**Computed values of maximum shift of a host atom, outward shift of the neighbours and defect formation energy in point defects in crystals that contain nickel**

The workflow computed maximum shift of a host atom, outward shift of the neighbours and defect formation energy for 6 point defects in crystals that contain nickel. It used PET-OMat-S as the method and UPET 0.3.1 as the program. The results are collected in the following table.

| crystal | crystal structure | defect | max. shift of a host atom (Å) | mean outward shift of neighbours (Å) | defect formation energy (eV) |
|---|---|---|---|---|---|
| Ni6SiGe | P4/mmm | Ni vacancy (next to 8 Ni and 4 Si), cell of 31 atoms | 0.08 | -0.04 | 1.464 |
| YNiBi | half-Heusler | Bi-on-Y antisite, cell of 24 atoms | 0.05 | -0.01 | 2.870 |
| NiRu3 | P-6m2 | Ni vacancy, +1% biaxial strain in the (0001) plane, cell of 35 atoms | 0.02 | -0.01 | 2.011 |
| Al3NiPtIr | P4mm | Ni-on-Al antisite (next to 5 Al, 4 Ni and 4 Pt), cell of 24 atoms | 0.08 | 0.00 | 0.949 |
| NbNiSi | half-Heusler | Nb-on-Ni antisite, cell of 24 atoms | 0.14 | 0.09 | 3.221 |
| HfNi2Si2 | I4/mmm | Hf-on-Ni antisite, cell of 25 atoms | 0.23 | 0.22 | 2.385 |

The outward shift of the neighbours and the maximum shift of a host atom mostly rise together. Where the outward shift of the neighbours is larger, the maximum shift of a host atom is usually larger too. The tendency does not hold for every pair. For the Bi-on-Y antisite in YNiBi, the outward shift of the neighbours is larger than for the Ni vacancy in Ni6SiGe (-0.01 Å and -0.04 Å), but the maximum shift of a host atom is smaller (0.05 Å and 0.08 Å). Of the crystals in the table, 3 contain silicon. Their mean outward shift of the neighbours is 0.09 Å. For the rest the mean is -0.01 Å. The outward shift of the neighbours is largest for the Hf-on-Ni antisite in HfNi2Si2 (0.22 Å) and smallest for the Ni vacancy in Ni6SiGe (-0.04 Å).

The defects are neutral. Their energies refer to atoms exchanged with the pure elements.